Computed work function, density of states near the Fermi level and surface energy for films with (100) faces

We calculated the work function, density of states near the Fermi level and surface energy of 6 films with (100) faces with PBEsol, using Quantum ESPRESSO, and collect the results here.

| crystal | crystal structure | film | work function (eV) | DOS within 0.2 eV of the Fermi level (states/eV per atom) | surface energy (J/m²) |
|---|---|---|---|---|---|
| Cu2GeTe3(100) | Imm2 | 6.4 Å | 5.039 | 0.7 | 0.4 |
| CuSe2(100) | Pnnm | 10.0 Å | 4.978 | 0.6 | 0.5 |
| TiWO4(100) | Pmma | 3.9 Å | 4.480 | 0.2 | 0.7 |
| TaWSi4(100) | C2/m | 4.0 Å | 4.439 | 0.8 | 2.4 |
| ScTaB2(100) | Pmn2_1 | 4.7 Å | 3.698 | 0.6 | 2.9 |
| NbNi3(100) | I4/mmm | 7.2 Å | 4.628 | 1.0 | 2.9 |

In general, crystals with a larger work function have a lower surface energy, although the relation is only approximate. Compare NbNi3(100) and TaWSi4(100). The work function is larger for NbNi3(100) (4.628 eV against 4.439 eV), but the surface energy of NbNi3(100) is higher (2.9 J/m² against 2.4 J/m²), contrary to the trend. A similar work function does not mean a similar surface energy. For TiWO4(100) and TaWSi4(100) the work function is 4.480 eV and 4.439 eV, but the surface energy is 0.7 J/m² and 2.4 J/m².